Calculated band gaps of crystals that contain nitrogen

Calculations with PBE in CP2K gave the band gaps of 11 crystals that contain nitrogen, which are listed here. The calculations used structures previously relaxed with PBEsol. The mean atomic mass is not a calculated result but follows from the formula.

```
crystal            mean atomic mass (u)  band gap (eV)
Ta2Nb2CN2 (I-4m2)                    84            0.0
In2AsN (P3m1)                        80            0.0
HfCrCN (P3m1)                        64            0.0
Zr7WN8 (P-3m1)                       58            0.0
GaInN2 (Pmmn)                        53            0.5
YGa3N4 (Amm2)                        44            1.0
TiRuCN (Cm)                          44            0.0
SrSe2C2N2 (C2/c)                     43            3.3
HfSi2N4 (P2_1/m)                     42            2.2
Sc5InN6 (P-3m1)                      35            0.3
Al2GaN3 (P3m1)                       28            2.9
```

The band gap is mostly smaller where the mean atomic mass is higher, though not in every case. The tendency does not hold for YGa3N4 and Sc5InN6. Although YGa3N4 has the higher mean atomic mass, 44 u compared with 35 u, its band gap of 1.0 eV is larger than the 0.3 eV of Sc5InN6.